Computed formation energy and volume per atom for crystals that contain selenium

The following table gives formation energy and volume per atom for 13 crystals that contain selenium. The values were obtained from PBEsol calculations performed with GPAW. The values of mean atomic mass derive from the composition, not from the calculations.

```
crystal     structure  mean atomic mass (u)  formation energy (eV/atom)  volume per atom (Å³)
SbSe3          P4/mmm                  89.7                      0.1004                  23.5
Ba2Ag2SeC       P-6m2                  96.9                     -0.0741                  24.2
Cu6TeSeS4        P3m1                  59.7                     -0.1581                  18.5
Ge3SnSe3S        Pmm2                  75.7                     -0.2913                  22.3
FeCo8Se6S2     I4/mmm                  62.7                     -0.3702                  14.8
Sn3TeSeS           Cm                  99.1                     -0.3846                  26.8
Cd4TeSe3        P-43m                 101.8                     -0.5083                  29.4
In2SeS2            Cc                  74.5                     -0.5479                  23.0
KNaSe          P4/nmm                  47.0                     -1.0457                  30.9
NaSc2AgSe4     P4/mmm                  67.1                     -1.1834                  20.7
CaPbSe2          R-3m                 101.3                     -1.2592                  27.1
CsLaHf2Se6      P-6m2                 110.3                     -1.3269                  26.3
TiPbSeO2         Pmm2                  73.2                     -1.6836                  17.5
```

Among the crystals listed, SbSe3 has the highest formation energy (0.1004 eV/atom) and TiPbSeO2 the lowest (-1.6836 eV/atom). For these crystals, formation energy and volume per atom vary largely independently of one another. The 5 crystals that contain sulfur have a mean formation energy of -0.3504 eV/atom, compared with -0.8726 eV/atom for the rest. These results do not indicate whether each crystal can actually be prepared. Some of the crystals exist only in calculations.